Mean nearest-neighbour distance and surface energy for films with (110) faces that contain oxygen

Listed: mean nearest-neighbour distance and surface energy of 16 films with (110) faces that contain oxygen. All values were calculated with SevenNet-l3i5 in SevenNet.

| crystal | crystal structure | film | mean nearest-neighbour distance (Å) | surface energy (J/m²) |
|---|---|---|---|---|
| YPO4(110) | I4_1/amd | 12.2 Å | 1.682 | 0.84 |
| MgZn2O3(110) | Cmc2_1 | 9.7 Å | 1.942 | 1.04 |
| SrCO3(110) | Pnma | 11.2 Å | 1.532 | 0.54 |
| BaO(110) | rock salt | 11.9 Å | 2.565 | 0.66 |
| Mg3ZnO4(110) | P4/mmm | 8.5 Å | 2.118 | 0.77 |
| MgO(110) | rock salt | 7.4 Å | 2.059 | 2.08 |
| Y2Si2O7(110) | C2/m | 16.1 Å | 1.753 | 0.95 |
| Zr2CO(110) | P4/mmm | 6.9 Å | 2.283 | 1.20 |
| MgZnO2(110) | P4/mmm | 6.4 Å | 2.127 | 0.69 |
| IrWO5(110) | Amm2 | 4.1 Å | 1.847 | 0.86 |
| TiO2(110) | C2/m | 10.7 Å | 1.835 | 0.58 |
| SiGeO4(110) | C222_1 | 5.1 Å | 1.668 | 0.54 |
| In2Ge2O7(110) | C2/m | 10.6 Å | 1.844 | 0.74 |
| NaAgO(110) | half-Heusler | 10.1 Å | 2.300 | 0.24 |
| HfO2(110) | P2_1/c | 7.2 Å | 2.018 | 1.26 |
| AgIO4(110) | I-42m | 14.7 Å | 1.896 | 0.03 |

BaO(110) has the largest mean nearest-neighbour distance (2.565 Å) and SrCO3(110) the smallest mean nearest-neighbour distance (1.532 Å). Sorting by the mean nearest-neighbour distance gives no clear ordering of the surface energy. Zr2CO(110) (mean nearest-neighbour distance 2.283 Å, surface energy 1.20 J/m²) and NaAgO(110) (mean nearest-neighbour distance 2.300 Å, surface energy 0.24 J/m²) match in the one property but not in the other.